Point defects in crystals that contain bismuth and their calculated maximum shift of a host atom, defect formation energy and outward shift of the neighbours

The table lists the maximum shift of a host atom, defect formation energy and outward shift of the neighbours of 7 point defects in crystals that contain bismuth. All values were calculated with r2SCAN+D3(BJ)-ATM in the unnamed code.

```
crystal	crystal structure	defect	max. shift of a host atom (Å)	defect formation energy (eV)	mean outward shift of neighbours (Å)
TaBiS4	Cm	Ta vacancy, cell of 35 atoms	1.18	4.948	-0.09
SrAgBiSe3	P2_1/m	Bi vacancy, cell of 23 atoms	0.30	3.506	0.00
Mg2BiSb3O12	Cmm2	O vacancy (site 2 of 6), cell of 35 atoms	0.26	4.080	0.02
YPdBi	half-Heusler	Bi vacancy, cell of 23 atoms	0.07	4.001	0.07
LiRuBi2O6	P2_1/c	Bi-on-Li antisite, cell of 40 atoms	0.24	3.167	0.09
Zn2BiSbO6	R-3	Zn vacancy, cell of 39 atoms	0.33	4.861	0.17
YBiTeO2	I4mm	Bi vacancy, cell of 24 atoms	0.23	3.265	0.22
```

Among these crystals, the defect formation energy is highest for the Ta vacancy in TaBiS4 (4.948 eV). It is lowest for the Bi-on-Li antisite in LiRuBi2O6 (3.167 eV). Crystals with a higher defect formation energy mostly have a larger maximum shift of a host atom as well. The Bi vacancy in YPdBi and the Bi-on-Li antisite in LiRuBi2O6 form an exception. The Bi vacancy in YPdBi has the higher defect formation energy of the two, with 4.001 eV against 3.167 eV. Its maximum shift of a host atom, however, is smaller, with 0.07 Å against 0.24 Å.